Crystals that contain copper: transverse speed of sound and Young's modulus

The table lists transverse speed of sound and Young's modulus for 11 crystals that contain copper. We compute every value with PET-OMat-S, running UPET.

```
crystal                transverse speed of sound (km/s)  Young's modulus (GPa)
NiCuSi (half-Heusler)                             1.441                  37.71
Ba2CuMoSe6 (I4/m)                                 1.673                  42.44
InCuSeS (C2)                                      1.978                  53.25
Cu3TeSe (P4mm)                                    1.829                  65.41
AlCuAg2 (Cm)                                      1.976                  86.87
Al3NiCuRu (P3m1)                                  2.200                  88.40
ZnGaCuS3 (Cm)                                     2.868                  89.02
TiNb2Cu6Pt (P4mm)                                 2.207                 127.04
Cu3Ir (C2/m)                                      2.126                 154.07
SrCuO2 (P4/mmm)                                   3.384                 161.09
CoNi2Cu2Rh (Pmm2)                                 2.745                 190.62
```

If we compare any two crystals, the one with the higher Young's modulus most often has the higher transverse speed of sound as well. Compare Cu3Ir with ZnGaCuS3. With 154.07 GPa against 89.02 GPa, Cu3Ir has the higher Young's modulus, yet its transverse speed of sound of 2.126 km/s comes out lower than the 2.868 km/s we find for ZnGaCuS3. The transverse speed of sound runs from 1.441 km/s for NiCuSi up to 3.384 km/s for SrCuO2. If we split the table, the 3 crystals that contain selenium average 1.827 km/s in transverse speed of sound, while the rest average 2.368 km/s.